For 6 single layers, the mean nearest-neighbour distance and in-plane Young's modulus below were calculated with PET-OMat-S in UPET 0.3.1.

| crystal | mean nearest-neighbour distance (Å) | in-plane Young's modulus (N/m) |
|---|---|---|
| SnBiSbTe4 | 3.1000 | 54.5 |
| SrBi2Te4 | 3.1873 | 60.1 |
| TaSe2 | 2.6144 | 63.5 |
| HfSe2 | 2.6856 | 64.1 |
| P | 2.2282 | 73.7 |
| GaN | 1.8538 | 104.6 |

Crystals with a larger mean nearest-neighbour distance mostly have a lower in-plane Young's modulus. An exception: SrBi2Te4 has a larger mean nearest-neighbour distance than SnBiSbTe4 (3.1873 Å against 3.1000 Å), and still its in-plane Young's modulus of 60.1 N/m is higher than that of SnBiSbTe4, 54.5 N/m. At 3.1873 Å, the mean nearest-neighbour distance of SrBi2Te4 is the largest. At 1.8538 Å, that of GaN is the smallest.